### Computed density of states near the Fermi level, degree of spin polarisation near the Fermi level and net spin moment per atom: crystals of four elements

The table lists density of states near the Fermi level, degree of spin polarisation near the Fermi level and net spin moment per atom for 12 crystals of four elements, calculated with r2SCAN+rVV10 in VASP 6.6.1. Relaxation of the structures was done earlier with rev-vdW-DF2. Only the mean atomic mass is not a calculated quantity, as it is set by the formula.

| crystal | structure | DOS within 0.2 eV of the Fermi level (states/eV per atom) | mean atomic mass (u) | degree of spin polarisation (%) | net moment per atom (μB) |
|---|---|---|---|---|---|
| Ti2AlFeO6 | Pmm2 | 0.5 | 27 | 4.3 | 0.60 |
| CrNiAs2Se6 | C2 | 0.3 | 73 | 10.5 | 0.19 |
| MnGeSeS | Pmn2_1 | 0.0 | 60 | 12.2 | 1.24 |
| VPbAsN | P3m1 | 0.4 | 87 | 24.5 | 0.31 |
| La2AlFeO6 | Pmmm | 0.1 | 46 | 26.5 | 0.45 |
| Fe2SeSO | P-6m2 | 0.9 | 48 | 44.6 | 1.31 |
| CoRuSb2O6 | P4mm | 0.5 | 50 | 60.8 | 0.36 |
| HfVPtSe6 | P3m1 | 0.3 | 100 | 70.6 | 0.13 |
| VPtSnSe6 | P3m1 | 0.3 | 93 | 72.8 | 0.14 |
| VGe2SbSe5 | P3m1 | 0.3 | 79 | 91.3 | 0.23 |
| TaRuPb2O6 | Pmm2 | 0.2 | 79 | 95.4 | 0.10 |
| Cr2PIBr2 | Pmm2 | 0.3 | 70 | 100.0 | 1.00 |

Of all entries, Fe2SeSO has the largest net spin moment per atom, at 1.31 μB, and TaRuPb2O6 the smallest, at 0.10 μB. Crystals whose mean atomic mass is higher tend to have a smaller net spin moment per atom. Compared with La2AlFeO6, MnGeSeS has a higher mean atomic mass (60 u, 46 u) and still a larger net spin moment per atom (1.24 μB, 0.45 μB). Compared with CrNiAs2Se6, VPbAsN too has a higher mean atomic mass (87 u to 73 u) and yet a larger net spin moment per atom (0.31 μB to 0.19 μB). Averaged over the 4 crystals that contain vanadium, the net spin moment per atom is 0.20 μB. For the rest it is 0.66 μB.